C-axis Drude plasma energy, volume per atom, density and density of states near the Fermi level of crystals that contain tantalum

We have now calculated the c-axis Drude plasma energy, volume per atom, density and density of states near the Fermi level for 8 crystals that contain tantalum, using PBE in VASP, and the results are collected in the table.

```
crystal	structure	c-axis Drude plasma energy (eV)	volume per atom (Å³)	density (g/cm³)	DOS within 0.2 eV of the Fermi level (states/eV per atom)
TaC	rock salt	8.1	11.2	14.264	0.3
HfTa2C3	P-3m1	5.9	11.6	13.734	0.3
TaAlCoRh	P4mm	5.3	13.8	11.109	0.7
TaGa2	P6/mmm	5.5	16.4	10.825	0.5
TaVMoC2	R3m	6.0	11.6	10.100	0.7
TiTaB2	R-3m	6.2	11.9	8.753	0.4
TaNbMoP3	R3	4.2	15.5	8.271	0.4
TaInS2	P-6m2	2.9	21.5	6.950	0.4
```

As a rough rule here, the higher the c-axis Drude plasma energy, the smaller the volume per atom. TiTaB2 and HfTa2C3 go against this. The c-axis Drude plasma energy of TiTaB2 is higher (6.2 eV versus 5.9 eV), but its volume per atom, 11.9 Å³, is larger than the 11.6 Å³ of HfTa2C3. Averaged over the 3 crystals that contain carbon, the c-axis Drude plasma energy is 6.7 eV. The other crystals average 4.8 eV.